**Crystals that contain yttrium: calculated formation energy, Fermi velocity and mean nearest-neighbour distance**

Here are the formation energy, Fermi velocity and mean nearest-neighbour distance I calculated for 6 crystals that contain yttrium, using PBEsol as implemented in GPAW.

| crystal | formation energy (eV/atom) | mean Fermi velocity (×10⁵ m/s) | mean nearest-neighbour distance (Å) |
|---|---|---|---|
| YTaC2 (R-3m) | −0.576 | 5.65 | 2.294 |
| YAgTeO (P3m1) | −1.389 | 3.11 | 2.363 |
| YTaPt2 (Amm2) | −0.748 | 3.44 | 2.751 |
| Y2ZrNb (Pmm2) | 0.248 | 2.46 | 3.066 |
| YAl (CsCl type) | −0.443 | 5.44 | 3.087 |
| LuY (R-3m) | 0.041 | 3.32 | 3.444 |

The formation energy follows the mean nearest-neighbour distance fairly well, in the sense that crystals whose mean nearest-neighbour distance is larger mostly have a higher formation energy too. Not every pair fits, though. YAgTeO has a mean nearest-neighbour distance of 2.363 Å and YTaC2 one of 2.294 Å, so YAgTeO is the one with the larger mean nearest-neighbour distance, and still its formation energy of −1.389 eV/atom is lower than the −0.576 eV/atom of YTaC2.